# Crystals that contain beryllium: computed density, mean nearest-neighbour distance and formation energy

We calculate the density, mean nearest-neighbour distance and formation energy of 7 crystals that contain beryllium with PET-OMat-S+D3(BJ), using UPET, and collect the results in the table below.

```json
[
  {"crystal": "Be2Br3Cl (Cm)", "density (g/cm³)": 3.2, "mean nearest-neighbour distance (Å)": 2.1080, "formation energy (eV/atom)": -1.34},
  {"crystal": "BaBeS2 (P3m1)", "density (g/cm³)": 3.5, "mean nearest-neighbour distance (Å)": 2.3256, "formation energy (eV/atom)": -1.04},
  {"crystal": "Zn3BeSeS3 (R3m)", "density (g/cm³)": 4.2, "mean nearest-neighbour distance (Å)": 2.2150, "formation energy (eV/atom)": -0.85},
  {"crystal": "ZnBe5Cd3Hg3S12 (P31m)", "density (g/cm³)": 5.0, "mean nearest-neighbour distance (Å)": 2.2586, "formation energy (eV/atom)": -0.64},
  {"crystal": "Zn4Be2Cd3Hg3S12 (Cm)", "density (g/cm³)": 5.2, "mean nearest-neighbour distance (Å)": 2.3160, "formation energy (eV/atom)": -0.63},
  {"crystal": "NaBeAs (P6_3/mmc)", "density (g/cm³)": 3.3, "mean nearest-neighbour distance (Å)": 2.4847, "formation energy (eV/atom)": -0.37},
  {"crystal": "Be2BiI (P3m1)", "density (g/cm³)": 5.8, "mean nearest-neighbour distance (Å)": 2.4694, "formation energy (eV/atom)": 0.28}
]
```

The formation energy and the mean nearest-neighbour distance tend to move together: where the formation energy is higher, the mean nearest-neighbour distance is usually larger too. A comparison of ZnBe5Cd3Hg3S12 and BaBeS2 runs against this tendency. ZnBe5Cd3Hg3S12 has the higher formation energy of the two (−0.64 eV/atom against −1.04 eV/atom), while its mean nearest-neighbour distance (2.2586 Å) is smaller than that of BaBeS2 (2.3256 Å).